Calculated volumes per atom for crystals that contain tin

Using CP2K with PBE, the volumes per atom were calculated for 7 crystals that contain tin, and the results are collected in the table below. The mean atomic mass is included for comparison. It is found from the formula rather than from the calculations.

```json
[
  {"crystal": "SnO", "structure": "rock salt", "volume per atom (Å³)": 17.1, "mean atomic mass (u)": 67},
  {"crystal": "GeSnO4", "structure": "P-4m2", "volume per atom (Å³)": 11.3, "mean atomic mass (u)": 43},
  {"crystal": "Si7Sn3", "structure": "Imm2", "volume per atom (Å³)": 24.7, "mean atomic mass (u)": 55},
  {"crystal": "Ba2RuSnO6", "structure": "Fm-3m", "volume per atom (Å³)": 14.5, "mean atomic mass (u)": 59},
  {"crystal": "SnSb", "structure": "zinc blende", "volume per atom (Å³)": 41.9, "mean atomic mass (u)": 120},
  {"crystal": "HfSnSe4", "structure": "I4_1/a", "volume per atom (Å³)": 25.3, "mean atomic mass (u)": 102},
  {"crystal": "GeSnSb4Se8", "structure": "P1", "volume per atom (Å³)": 30.4, "mean atomic mass (u)": 94}
]
```

Crystals with a larger volume per atom mostly have a higher mean atomic mass as well, although this is a tendency and not a strict rule. Si7Sn3 and SnO go against this tendency. Si7Sn3 has the larger volume per atom of the two (24.7 Å³ against 17.1 Å³), but its mean atomic mass (55 u) is lower than that of SnO (67 u). The 3 crystals that contain oxygen have a mean volume per atom of 14.3 Å³, while the others have a mean volume per atom of 30.6 Å³.